This table summarizes elastic constant C33, formation energy and shear modulus of 8 crystals that contain oxygen, as computed at the MACE-MPA-0 level with MACE.

| crystal | C33 (GPa) | formation energy (eV/atom) | shear modulus (GPa) |
|---|---|---|---|
| Cu3AuO2 (R-3m) | 107.10 | -0.377 | 4.54 |
| Al2Cd3O6 (R3m) | 288.38 | -1.870 | 19.64 |
| Ba3GaO5 (I4/mcm) | 96.39 | -2.411 | 20.52 |
| ZrHgSeO2 (P4/mmm) | 92.92 | -1.748 | 42.69 |
| MgSc2O4 (R3m) | 188.21 | -3.339 | 53.21 |
| ZrHfGe2O8 (P422) | 452.09 | -2.686 | 74.99 |
| BaSrHfPbO6 (P4_2/mmc) | 262.73 | -2.657 | 75.19 |
| Ba2SrHf3O9 (P-3m1) | 278.76 | -3.524 | 97.21 |

With -0.377 eV/atom, the formation energy of Cu3AuO2 is the highest in the set. At the other end, Ba2SrHf3O9 has -3.524 eV/atom. In general, formation energy falls as shear modulus rises in this set. This does not hold for BaSrHfPbO6 and MgSc2O4: BaSrHfPbO6 has the higher shear modulus (75.19 GPa against 53.21 GPa), but its formation energy is higher (-2.657 eV/atom against -3.339 eV/atom).